### Results for films that contain arsenic: surface energy, band gap and electron affinity

All values in the table were calculated with PBE using PySCF. They cover the surface energy, band gap and electron affinity of 11 films that contain arsenic.

| crystal | crystal structure | film | surface energy (J/m²) | band gap (eV) | electron affinity (eV) |
|---|---|---|---|---|---|
| AlGaAsN(11-20) | P3m1 | 3.6 Å | 0.1 | 2.235 | 3.1 |
| InAs(11-20) | wurtzite | 4.4 Å | 0.3 | 1.831 | 3.4 |
| Al2AsP(11-20) | P3m1 | 11.9 Å | 0.7 | 1.633 | 3.8 |
| AlIn2As3(100) | I-4m2 | 4.3 Å | 0.4 | 1.581 | 3.5 |
| GaInSbAs(11-20) | P3m1 | 4.4 Å | 0.2 | 1.495 | 3.6 |
| In2SbAs(11-20) | R3m | 4.5 Å | 0.3 | 1.270 | 3.6 |
| Al3AsP2(010) | Imm2 | 11.8 Å | 0.9 | 1.106 | 4.4 |
| In3AsP2(100) | I-4m2 | 8.5 Å | 0.5 | 1.028 | 4.1 |
| Al2SbAs(11-20) | R3m | 8.5 Å | 0.6 | 0.936 | 4.2 |
| AlAs(110) | zinc blende | 14.2 Å | 0.7 | 0.877 | 4.5 |
| AlIn2Sb2As(11-20) | P3m1 | 6.7 Å | 0.4 | 0.386 | 4.4 |

AlGaAsN(11-20) has the largest band gap in the table (2.235 eV), and AlIn2Sb2As(11-20) has the smallest band gap (0.386 eV). Where the band gap is larger, the electron affinity is usually smaller.

Al2AsP(11-20) has a larger band gap than GaInSbAs(11-20), 1.633 eV against 1.495 eV, but a larger electron affinity, 3.8 eV against 3.6 eV. This runs against the trend. The 4 crystals that contain antimony have a mean band gap of 1.022 eV. For the others, the mean is 1.470 eV.